Computed density of states near the Fermi level and work function for films with (0001) faces

Using GPAW at the r2SCAN level, we obtained the density of states near the Fermi level and work function of 13 films with (0001) faces, as listed below. Each structure had been relaxed with PBEsol before the present calculations.

```
crystal        crystal structure                     film  DOS within 0.2 eV of the Fermi level (states/eV per atom)  work function (eV)
LaAu3(0001)                    –   7 Å, La at the surface                                                      0.285                3.63
Pb(0001)                     hcp                   14.6 Å                                                      0.630                3.82
NbSi2(0001)                    –   9 Å, Nb at the surface                                                      0.710                3.98
VSi2(0001)                P6_222                   10.5 Å                                                      0.852                4.14
Zn(0001)                     hcp                   21.6 Å                                                      0.171                4.23
Li3Ga2(0001)                R-3m                   13.8 Å                                                      0.385                4.41
HfCu2P2(0001)              P-3m1                   18.3 Å                                                      0.124                4.44
Ag(0001)                     hcp                   11.8 Å                                                      0.273                4.45
Ge2Pb3(0001)                   –  15 Å, Ge at the surface                                                      0.530                4.48
CoPd(0001)                     –   8 Å, Pd at the surface                                                      0.825                4.75
Cu(0001)                     hcp                    8.3 Å                                                      0.343                4.86
CoCu(0001)                     –   8 Å, Cu at the surface                                                      0.484                4.98
Te5Se2(0001)                   –  14 Å, Se at the surface                                                      0.334                5.12
```

The density of states near the Fermi level ranges from 0.124 states/eV per atom for HfCu2P2(0001) to 0.852 states/eV per atom for VSi2(0001). Comparing the work function with the density of states near the Fermi level across the table reveals no clear trend. For HfCu2P2(0001) and Ge2Pb3(0001), the work function is nearly identical (4.44 eV, 4.48 eV), while the density of states near the Fermi level differs clearly (0.124 states/eV per atom, 0.530 states/eV per atom).